We calculate the electron affinity, ionisation energy, band gap and surface energy of 8 films with (010) faces with PBEsol in VASP, and the following table reports the results.

| crystal | crystal structure | film | electron affinity (eV) | ionisation energy (eV) | band gap (eV) | surface energy (J/m²) |
|---|---|---|---|---|---|---|
| GaAlSb2(010) | Pmc2_1 | 7.5 Å | 4.1 | 4.73 | 0.6 | 0.54 |
| PbCO3(010) | Pnma | 10.3 Å | 3.4 | 6.80 | 3.4 | 0.38 |
| YTaO4(010) | P2/c | 16.3 Å | 3.6 | 7.63 | 4.1 | 0.74 |
| LaNbO4(010) | C2/c | 11.4 Å | 3.3 | 6.89 | 3.6 | 1.00 |
| Si2GeN4(010) | P2_1/m | 6.0 Å | 4.6 | 6.23 | 1.7 | 2.53 |
| LaSbO4(010) | Pbcn | 6.5 Å | 2.7 | 5.46 | 2.7 | 0.97 |
| GaInAsP(010) | Pm | 14.2 Å | 4.1 | 5.03 | 0.9 | 0.64 |
| BaAg2SnS4(010) | I222 | 7.1 Å | 4.0 | 5.64 | 1.6 | 0.26 |

As a rule, though not without exception, the crystals with the larger band gap also show the higher ionisation energy. LaSbO4(010) and Si2GeN4(010) depart from the trend. With a band gap of 2.7 eV, LaSbO4(010) exceeds Si2GeN4(010) (1.7 eV), yet the ionisation energy of LaSbO4(010), 5.46 eV, is lower than that of Si2GeN4(010), 6.23 eV.

The 4 crystals that contain oxygen have a mean band gap of 3.5 eV, the others one of 1.2 eV. YTaO4(010) shows the largest band gap in the table (4.1 eV), while GaAlSb2(010) shows the smallest (0.6 eV).